**Results for films with (11-20) faces: mean nearest-neighbour distance and surface energy**

We computed mean nearest-neighbour distance and surface energy with SevenNet-l3i5 in SevenNet 0.13.0 for 11 films with (11-20) faces, and the table gives the results.

| crystal | crystal structure | film | mean nearest-neighbour distance (Å) | surface energy (J/m²) |
|---|---|---|---|---|
| GeSnTeSe(11-20) | R3m | 6.3 Å | 2.6989 | 0.33 |
| RuMo(11-20) | WC type | 8.3 Å | 2.6175 | 2.64 |
| MnFeSeS(11-20) | R3m | 3.5 Å | 2.3296 | 0.05 |
| SiGe2C(11-20) | R3m | 7.1 Å | 2.0858 | 0.72 |
| TiTaCN(11-20) | R3m | 6.1 Å | 2.0457 | 2.47 |
| Ti2O(11-20) | CdI2 type | 4.5 Å | 2.0225 | 1.31 |
| NbB2(11-20) | P6/mmm | 9.3 Å | 1.9847 | 1.97 |
| ZrSiC2(11-20) | R3m | 9.9 Å | 1.9543 | 0.79 |
| TaSiC2(11-20) | P3m1 | 9.7 Å | 1.9130 | 1.64 |
| NbSiC2(11-20) | P3m1 | 8.0 Å | 1.9100 | 1.57 |
| LiNbO3(11-20) | R3c | 7.7 Å | 1.8983 | 0.94 |

Looking at the surface energy, RuMo(11-20) sits at the top with 2.64 J/m², while MnFeSeS(11-20) is at the bottom with 0.05 J/m². There is no obvious pattern linking the mean nearest-neighbour distance to the surface energy in these results.